### Calculated formation energy and mean nearest-neighbour distance for crystals of two elements

We ran PET-OMat-S calculations in UPET on 7 crystals of two elements, and the table shows the resulting formation energy and mean nearest-neighbour distance. Note on the columns: the mean atomic mass follows from the formula alone and does not depend on the calculations.

```json
[
  {"crystal": "Mn3Fe (Fm-3m)", "formation energy (eV/atom)": 0.0487, "mean atomic mass (u)": 55, "mean nearest-neighbour distance (Å)": 2.4511},
  {"crystal": "ZnBi2 (I4/mmm)", "formation energy (eV/atom)": 0.1476, "mean atomic mass (u)": 161, "mean nearest-neighbour distance (Å)": 3.0733},
  {"crystal": "AuPt (WC type)", "formation energy (eV/atom)": 0.0363, "mean atomic mass (u)": 196, "mean nearest-neighbour distance (Å)": 2.8404},
  {"crystal": "WMo (Cmmm)", "formation energy (eV/atom)": -0.0018, "mean atomic mass (u)": 140, "mean nearest-neighbour distance (Å)": 2.7471},
  {"crystal": "Cu3Se2 (P4mm)", "formation energy (eV/atom)": -0.0940, "mean atomic mass (u)": 70, "mean nearest-neighbour distance (Å)": 2.4544},
  {"crystal": "BAs (wurtzite)", "formation energy (eV/atom)": 0.0036, "mean atomic mass (u)": 43, "mean nearest-neighbour distance (Å)": 2.0825},
  {"crystal": "GaFe2 (P6/mmm)", "formation energy (eV/atom)": -0.0075, "mean atomic mass (u)": 60, "mean nearest-neighbour distance (Å)": 2.4458}
]
```

The mean nearest-neighbour distance ranges from 2.0825 Å for BAs up to 3.0733 Å for ZnBi2. Crystals with a larger mean nearest-neighbour distance mostly have a higher mean atomic mass as well, although the trend is not strict. Mn3Fe and GaFe2 break the pattern: Mn3Fe has the larger mean nearest-neighbour distance of the two (2.4511 Å versus 2.4458 Å), and still its mean atomic mass (55 u) is lower than that of GaFe2 (60 u).